Calculated minimum optical phonon frequency and maximum zone-centre phonon frequency without LO shift of crystals that contain nickel

Calculated values of the minimum optical phonon frequency and maximum zone-centre phonon frequency without LO shift for 8 crystals that contain nickel are summarized below. The calculations used PET-OMAD-S as implemented in UPET 0.3.1.

| crystal | structure | min. optical phonon at Γ (cm⁻¹) | max. phonon at Γ, no LO shift (cm⁻¹) |
|---|---|---|---|
| NiAs2 | C2/c | 22 | 318 |
| Cd3Ni3Au2 | Pmmm | 61 | 206 |
| Co2NiSi3 | P4/mmm | 103 | 366 |
| LaNi2Si2 | I4/mmm | 118 | 334 |
| NiRu3 | P-6m2 | 130 | 268 |
| Ni2B | I4/mcm | 151 | 494 |
| NiB | Pnma | 178 | 782 |
| Co3NiSi4 | R3 | 180 | 431 |

A higher maximum zone-centre phonon frequency without LO shift is mostly accompanied by a higher minimum optical phonon frequency in this set, though not in every case. An example that departs from the trend is Co2NiSi3. Its maximum zone-centre phonon frequency without LO shift of 366 cm⁻¹ lies above the 268 cm⁻¹ of NiRu3, yet its minimum optical phonon frequency is lower: 103 cm⁻¹ against 130 cm⁻¹. Of all entries, NiB shows the highest maximum zone-centre phonon frequency without LO shift and Cd3Ni3Au2 the lowest, at 782 cm⁻¹ and 206 cm⁻¹ respectively.